Values of change in volume per atom and distance to the site's neighbours for 10 point defects in crystals that contain gallium follow. They were calculated with PBE in SIESTA.

```
crystal      crystal structure                      defect  change in volume (%)  mean distance to neighbours (Å)
AlGa5P2N4                 P3m1                     8.33% O                   1.5                             2.14
Ga3InSb2As2                R3m                     12.5% N                  -3.1                             2.23
Ga4As3P                     Cm                    12.5% Si                   1.2                             2.45
GaIn2Sb3                  P3m1                    8.33% Si                  -0.8                             2.67
GaSb               zinc blende                      25% Se                  -0.3                             2.68
GaIn2As3                 I-4m2                      10% Sn                   1.1                             2.71
GaIn3P4                   Amm2                      25% Se                   7.8                             2.72
Ga2In5P7                  Imm2  Pb-doped, cell of 28 atoms                   1.9                             2.74
CaGa                      Cmcm                    8.33% Sn                   2.0                             2.86
Ga2In3As5                I-4m2                      20% Te                   8.9                             2.96
```

In most cases a crystal with a larger distance to the site's neighbours also has a larger change in volume per atom. The trend does not hold for GaIn2Sb3 with 8.33% Si and AlGa5P2N4 with 8.33% O. GaIn2Sb3 with 8.33% Si has the larger distance to the site's neighbours, 2.67 Å against 2.14 Å, but its change in volume per atom is smaller, -0.8 % against 1.5 %. The distance to the site's neighbours hardly separates GaIn2As3 with 10% Sn (2.71 Å) from GaIn3P4 with 25% Se (2.72 Å), while the change in volume per atom does, at 1.1 % and 7.8 %.